**Sheets that contain sulfur and their minimum direct gap and ionisation energy**

For this table we took 12 sheets that contain sulfur and ran rSCAN calculations in VASP 6.6.1 to get their minimum direct gap and ionisation energy. The structures we used had already been relaxed with PBE+D3(BJ), a different method from the one used here.

```
crystal                       form  minimum direct gap (eV)  ionisation energy (eV)
Bi4Te2Se3S                2 layers                    0.627                     5.5
WS2                   single layer                    2.032                     5.9
Zr2Hf3S10                 2 layers                    1.379                     6.7
In2SeS                    2 layers                    1.673                     6.3
GaInSeS               single layer                    1.766                     6.2
PtSnS4                    3 layers                    1.201                     6.3
GaS          turned 180°, S over S                    2.769                     6.4
ZrSnS4                    2 layers                    1.261                     6.9
Sn2Se3S                   2 layers                    1.067                     6.3
ZrS2        turned 180°, S over Zr                    1.945                     6.8
MoS2                  single layer                    1.883                     6.2
SnS2                      3 layers                    1.882                     7.0
```

- Looking down the ionisation energy column, SnS2 came out on top with 7.0 eV, while Bi4Te2Se3S was at the other end with 5.5 eV.
- The ionisation energies and minimum direct gaps in the table did not line up in any clear way.
- We grouped together the 3 crystals that contain zirconium. Their ionisation energy averaged 6.8 eV, while the other crystals averaged 6.2 eV.